Results for films that contain copper: density of states near the Fermi level and maximum atomic spin moment

The values below are density of states near the Fermi level and maximum atomic spin moment of 14 films that contain copper, computed with PBEsol as implemented in GPAW 26.7.0.

| crystal | crystal structure | film | DOS within 0.2 eV of the Fermi level (states/eV per atom) | max. spin moment of an atom (μB) |
|---|---|---|---|---|
| CoCu2(001) | I4/mmm | 22.0 Å | 0.85 | 1.603 |
| CoCu(11-20) | WC type | 3.7 Å | 1.05 | 1.903 |
| CoNiCu(100) | C2/m | 6.1 Å | 1.48 | 1.744 |
| CoNiCu2(100) | I-4m2 | 3.5 Å | 1.07 | 1.682 |
| Co2NiCu2(001) | Immm | 12.4 Å | 1.22 | 1.785 |
| Co2Ni2Cu(001) | Immm | 6.2 Å | 1.24 | 1.871 |
| Cu3SO2(101) | – | 8 Å, S at the surface | 0.43 | 0.321 |
| CoCu3(001) | C2/c | 3.5 Å | 0.92 | 1.734 |
| Ni3CuPd2(100) | – | 13 Å, Cu at the surface | 1.43 | 0.820 |
| Ni2Cu2Ru(001) | C2/m | 4.1 Å | 1.07 | 0.654 |
| MnInCu4(10-10) | P6_3mc | 8.4 Å | 0.41 | 3.814 |
| Co2Cu(10-10) | P-3m1 | 4.3 Å | 1.03 | 1.789 |
| Ni2Cu(110) | – | 7 Å, Cu at the surface | 1.21 | 0.614 |
| Co2Cu3(001) | Immm | 18.9 Å | 0.95 | 1.731 |

- No clear tendency links the maximum atomic spin moment of these crystals to their density of states near the Fermi level.
- For the 7 crystals that contain nickel, the mean density of states near the Fermi level comes to 1.25 states/eV per atom. The remaining crystals average 0.81 states/eV per atom.
- CoNiCu(100) and CoCu3(001) have nearly the same maximum atomic spin moment, 1.744 μB and 1.734 μB, but clearly different density of states near the Fermi level: 1.48 states/eV per atom against 0.92 states/eV per atom.
- The highest density of states near the Fermi level in the table belongs to CoNiCu(100) (1.48 states/eV per atom), the lowest to MnInCu4(10-10) (0.41 states/eV per atom).